Values of densities of states near the Fermi level in crystals of two elements

Calculations with optB86b-vdW, run in VASP, provide the densities of states near the Fermi level of the 18 crystals of two elements below. A separate method, r2SCAN, supplies the relaxed crystal structures used here. The formula of each crystal fixes its mean atomic mass, so this column is not a calculated result.

| crystal | mean atomic mass (u) | DOS within 0.2 eV of the Fermi level (states/eV per atom) |
|---|---|---|
| Y3O (P6_322) | 70.68 | 1.292 |
| V7Fe (I4/mmm) | 51.55 | 1.121 |
| V7Ru (I4/mmm) | 57.21 | 1.114 |
| CoMo2 (I4/mcm) | 83.61 | 1.103 |
| RuW (Imma) | 142.45 | 1.083 |
| MnRu (Imma) | 78.00 | 1.067 |
| LaSi (Pnma) | 83.50 | 0.922 |
| Zr5Te4 (I4/m) | 107.39 | 0.631 |
| AuPb2 (I4/mcm) | 203.79 | 0.391 |
| TaO2 (rutile) | 70.98 | 0.384 |
| LuGe2 (Cmmm) | 106.74 | 0.375 |
| NiGe (Pnma) | 65.66 | 0.292 |
| Zn9Cd (Amm2) | 70.08 | 0.251 |
| ZrSi (Pnma) | 59.65 | 0.245 |
| K2Au3 (Immm) | 133.82 | 0.209 |
| InN (WC type) | 64.41 | 0.192 |
| ZrO (P-62m) | 53.61 | 0.043 |
| InN (rock salt) | 64.41 | 0.021 |

The table places Y3O at the top in density of states near the Fermi level with 1.292 states/eV per atom and InN (rock salt) at the bottom with 0.021 states/eV per atom. The density of states near the Fermi level and the mean atomic mass show no clear relation in this table. A similar density of states near the Fermi level does not mean a similar mean atomic mass: AuPb2 has 0.391 states/eV per atom and 203.79 u, TaO2 has 0.384 states/eV per atom and 70.98 u.